Calculated longitudinal speed of sound and formation energy of crystals that contain iridium

We calculate the longitudinal speed of sound and formation energy of 9 crystals that contain iridium with MACE-MPA-0, using MACE, and collect the values in the table below.

| crystal | longitudinal speed of sound (km/s) | formation energy (eV/atom) |
|---|---|---|
| HfTi2IrSi4 (Pm) | 5.089 | -0.61 |
| Ti2Co3Ir3 (R-3m) | 5.436 | -0.46 |
| MgMn2Ir (Ama2) | 4.080 | -0.03 |
| CoIr (C2/m) | 5.439 | 0.03 |
| NiPdIr2Ge4 (Pm) | 4.446 | -0.35 |
| Ga12Co3Ir (Amm2) | 4.702 | -0.30 |
| NiPdIr2SiGe3 (Pm) | 4.632 | -0.41 |
| V2Ir3Ru3 (R-3m) | 6.136 | -0.30 |
| CoNi2IrGe4 (Pm) | 4.763 | -0.29 |

In this table, the longitudinal speed of sound does not follow the formation energy in any clear way. CoIr has the highest formation energy in the table, 0.03 eV/atom, and HfTi2IrSi4 has the lowest, -0.61 eV/atom.